**Formation energy, mean nearest-neighbour distance and density of states near the Fermi level in a set of crystals of space group Pm**

Listed below are 14 crystals of space group Pm together with their formation energy, mean nearest-neighbour distance and density of states near the Fermi level, each obtained from an LDA calculation in the unnamed code.

| crystal | formation energy (eV/atom) | mean nearest-neighbour distance (Å) | DOS within 0.2 eV of the Fermi level (states/eV per atom) |
|---|---|---|---|
| Nb2PtIrMo4 | -0.2255 | 2.537 | 1.13 |
| SiGe4Sn2Pb | 0.1563 | 2.523 | 0.09 |
| PdPtSiGe | -0.6015 | 2.439 | 0.25 |
| PdIrSiGe | -0.5848 | 2.420 | 0.19 |
| CoNiPd2Ge4 | -0.3973 | 2.371 | 0.31 |
| NiPdSiGe | -0.5240 | 2.334 | 0.26 |
| CoPdSiGe | -0.5488 | 2.312 | 0.29 |
| Ni4Si3Ge | -0.5475 | 2.255 | 0.27 |
| Zr3Hf3C2N2 | -1.2851 | 2.231 | 0.61 |
| SrCuSO | -1.5147 | 2.104 | 0.37 |
| FeCoPd2B4 | -0.2850 | 1.960 | 0.30 |
| FeCoPt2B4 | -0.2541 | 1.945 | 0.23 |
| Mn2FeCoB4 | -0.4929 | 1.942 | 0.60 |
| FeCoNi2B4 | -0.4387 | 1.931 | 0.39 |

There is no evident trend linking the mean nearest-neighbour distance to the formation energy across these entries.